## Outward shift of the neighbours, defect formation energy, maximum shift of a host atom and density of states near the Fermi level of point defects in crystals that contain hafnium

For 14 point defects in crystals that contain hafnium, we calculated the outward shift of the neighbours, defect formation energy, maximum shift of a host atom and density of states near the Fermi level with PBEsol, running VASP 6.6.1. Here is what came out.

| crystal | crystal structure | defect | mean outward shift of neighbours (Å) | defect formation energy (eV) | max. shift of a host atom (Å) | DOS within 0.4 eV of the Fermi level (states/eV per atom) |
|---|---|---|---|---|---|---|
| Hf2Ti3CN4 | R3m | Ti-on-Hf antisite (next to 3 C and 3 N), cell of 40 atoms | -0.04 | 0.10 | 0.05 | 0.35 |
| Zr4HfTiSi4 | P4/m | Ti-on-Zr antisite, cell of 30 atoms | -0.05 | 0.50 | 0.07 | 0.78 |
| HfSnTe2S2 | Imma | Sn-on-Te antisite, cell of 24 atoms | -0.03 | 0.67 | 0.49 | 0.31 |
| HfTa2C3 | P-3m1 | Ta-on-Hf antisite, cell of 24 atoms | -0.03 | 0.92 | 0.03 | 0.30 |
| Zr3Hf3Al2N2 | Amm2 | Al-on-Hf antisite (14-fold site), cell of 30 atoms | 0.02 | 1.60 | 0.16 | 0.55 |
| Zr2HfMoB8 | Pmmm | B vacancy (site 1 of 2), cell of 23 atoms | 0.05 | 1.91 | 0.06 | 0.19 |
| MgHf | R-3m | Hf vacancy, cell of 31 atoms | 0.01 | 2.09 | 0.06 | 0.80 |
| HfNi4As2 | P4_2/mnm | Ni-on-Hf antisite, cell of 28 atoms | -0.02 | 2.53 | 0.32 | 0.70 |
| HfTiN2 | P-6m2 | N vacancy, cell of 35 atoms | 0.04 | 3.35 | 0.12 | 0.31 |
| Hf2TiSi6 | C222 | Si-on-Ti antisite, cell of 36 atoms | 0.13 | 3.43 | 0.20 | 0.36 |
| ZrHfN2 | P4/mmm | N vacancy (next to 4 Hf and 2 Zr), −0.8% biaxial strain in the (001) plane, cell of 31 atoms | 0.02 | 3.60 | 0.04 | 0.33 |
| HfTi5N6 | P-3m1 | Ti vacancy (site 3 of 3), cell of 47 atoms | 0.07 | 3.69 | 0.09 | 0.36 |
| HfTi2CN2 | P3m1 | Ti vacancy (next to 3 C and 3 N), cell of 23 atoms | 0.08 | 6.03 | 0.11 | 0.25 |
| Hf4BC3 | Pm-3m | Hf vacancy (next to 6 C), cell of 31 atoms | 0.10 | 10.03 | 0.10 | 0.35 |

Where the defect formation energy is higher, the outward shift of the neighbours is usually larger too. A case that breaks the pattern is the Ni-on-Hf antisite in HfNi4As2 next to the Al-on-Hf antisite in Zr3Hf3Al2N2. Its defect formation energy is higher, 2.53 eV compared with 1.60 eV, and still its outward shift of the neighbours is smaller, -0.02 Å compared with 0.02 Å. The outward shift of the neighbours is largest for the Si-on-Ti antisite in Hf2TiSi6 and smallest for the Ti-on-Zr antisite in Zr4HfTiSi4, with values of 0.13 Å and -0.05 Å. The defects are neutral, and their energies are for atoms exchanged with the pure elements.